We now look at 6 crystals of the Cu3Au type that contain indium. Their elastic constant C11, bulk modulus and lattice parameter a, as given below, come from SevenNet-0 calculations carried out in SevenNet. The mean atomic mass is simply worked out from the formula, so it is not a result of the calculations.

| crystal | C11 (GPa) | mean atomic mass (u) | bulk modulus (GPa) | a (Å) |
|---|---|---|---|---|
| InPt3 | 231 | 175 | 194.46 | 4.0534 |
| InAg3 | 93 | 110 | 79.20 | 4.2382 |
| YIn3 | 63 | 108 | 52.35 | 4.6551 |
| ScIn3 | 69 | 97 | 60.85 | 4.5409 |
| Mg3In | 51 | 47 | 38.04 | 4.5038 |
| Li3In | 27 | 34 | 23.82 | 4.2067 |

Without a single exception, the order of the crystals by elastic constant C11 is also their order by bulk modulus. InPt3 has the highest bulk modulus of the table, 194.46 GPa. At the other end is Li3In, with 23.82 GPa.